Mean nearest-neighbour distance and minimum direct gap of crystals that contain oxygen

The values below are calculated, not measured. They give the mean nearest-neighbour distance and minimum direct gap of 12 crystals that contain oxygen, from AM05 runs in VASP. Unlike the other columns, the mean atomic mass follows directly from the formula.

```
crystal             mean nearest-neighbour distance (Å)  mean atomic mass (u)  minimum direct gap (eV)
Ba2ZrHfO6 (P4/mmm)                               2.2508                  64.0                    3.468
SrCaHf2O6 (P4/mmm)                               2.2092                  58.1                    3.748
Zr3HfO8 (Pm-3m)                                  2.1825                  48.3                    3.363
Ba2ZrTiO6 (P4/mmm)                               2.1774                  51.0                    2.338
ScPb2SbO6 (Fm-3m)                                2.1619                  67.7                    2.728
K2BaGeO4 (I-4)                                   2.1101                  44.0                    3.093
KNbO3 (R3m)                                      2.0651                  36.0                    2.949
LuTaO4 (P-4m2)                                   2.0633                  70.0                    2.839
Zn3GeO4 (P3m1)                                   1.9927                  41.6                    1.045
ZrSiGe2O8 (Cmmm)                                 1.8709                  32.7                    2.082
Nb2MoO8 (Cmm2)                                   1.8428                  37.3                    1.736
V2MoO8 (Cmm2)                                    1.7255                  29.6                    1.323
```

The table shows a trend. When the minimum direct gap is larger, the mean nearest-neighbour distance is mostly larger too. Compare KNbO3 and Ba2ZrTiO6: minimum direct gap 2.949 eV and 2.338 eV, mean nearest-neighbour distance 2.0651 Å and 2.1774 Å. Here the crystal with the larger minimum direct gap has the smaller mean nearest-neighbour distance, against the trend. Nb2MoO8 and Zn3GeO4 also break the trend. The minimum direct gap of Nb2MoO8 is larger, at 1.736 eV against 1.045 eV. But the mean nearest-neighbour distance of Nb2MoO8 is smaller, at 1.8428 Å against 1.9927 Å. The mean nearest-neighbour distance ranges from 1.7255 Å for V2MoO8 to 2.2508 Å for Ba2ZrHfO6.